## Calculated values of density, mean nearest-neighbour distance and band gap for crystals of space group Pmm2

For 6 crystals of space group Pmm2, the density, mean nearest-neighbour distance and band gap were calculated with PBEsol+D3(BJ) using SIESTA. The results are tabulated below.

| crystal | density (g/cm³) | mean nearest-neighbour distance (Å) | band gap (eV) |
|---|---|---|---|
| GaInSbAs | 5.6 | 2.573 | 0.00 |
| In4BiSbP2 | 5.9 | 2.644 | 0.00 |
| AlInSbP | 4.6 | 2.505 | 0.42 |
| GaInAsP | 5.1 | 2.444 | 0.43 |
| Cd3HgSe2S2 | 6.1 | 2.542 | 0.46 |
| Zn3HgSe2S2 | 5.8 | 2.383 | 0.86 |

Of all entries, In4BiSbP2 gave the largest mean nearest-neighbour distance (2.644 Å) and Zn3HgSe2S2 the smallest (2.383 Å). Where the band gap was larger, the mean nearest-neighbour distance was usually smaller. Cd3HgSe2S2 and AlInSbP went against this tendency. Cd3HgSe2S2 had the larger band gap (0.46 eV against 0.42 eV), yet its mean nearest-neighbour distance (2.542 Å) was larger than that of AlInSbP (2.505 Å).

The band gaps here came from PBEsol+D3(BJ), which usually gives values smaller than those measured.